This table holds the basal-plane product of resistivity and mean free path, c-axis Drude plasma energy and formation energy of 14 crystals of three elements, calculated with PBEsol in the unnamed plane-wave code.

| crystal | structure | basal-plane product of resistivity and mean free path (×10⁻¹⁶ Ω m²) | c-axis Drude plasma energy (eV) | formation energy (eV/atom) |
|---|---|---|---|---|
| TaWSi | P3m1 | 11.97 | 5.4 | 0.181 |
| AgRhIr2 | P3m1 | 5.18 | 5.7 | 0.148 |
| InAg2Au | P-6m2 | 10.77 | 7.1 | 0.016 |
| GaInAg2 | P4/mmm | 7.73 | 8.7 | 0.015 |
| LiAlGe | I4_1md | 13.78 | 3.4 | -0.025 |
| In2Ni3Ag | P-6m2 | 14.91 | 4.7 | -0.046 |
| SrMg2Si2 | P-3m1 | 11.65 | 3.9 | -0.067 |
| TaAl2Cu | P4/mmm | 16.41 | 5.3 | -0.256 |
| ZrVC2 | R-3m | 13.31 | 5.1 | -0.635 |
| TiTa3C2 | P3m1 | 14.24 | 3.2 | -0.656 |
| LaZnSi | P6_3/mmc | 14.21 | 2.8 | -0.665 |
| BaNi2As2 | I4/mmm | 8.82 | 3.4 | -0.696 |
| TiNbN | P3m1 | 32.98 | 2.7 | -1.229 |
| ZrHfN2 | R3m | 12.52 | 5.2 | -1.526 |

TaWSi has the highest formation energy in the table, 0.181 eV/atom, and ZrHfN2 has the lowest formation energy, -1.526 eV/atom. As a rule in this table, a higher c-axis Drude plasma energy goes together with a higher formation energy.

One pair that does not fit is ZrHfN2 (c-axis Drude plasma energy 5.2 eV, formation energy -1.526 eV/atom) and LiAlGe (c-axis Drude plasma energy 3.4 eV, formation energy -0.025 eV/atom). The c-axis Drude plasma energy of ZrHfN2 is higher, and still its formation energy is lower. I split the table: the 4 crystals that contain silver average 0.033 eV/atom in formation energy, the remaining ones -0.557 eV/atom.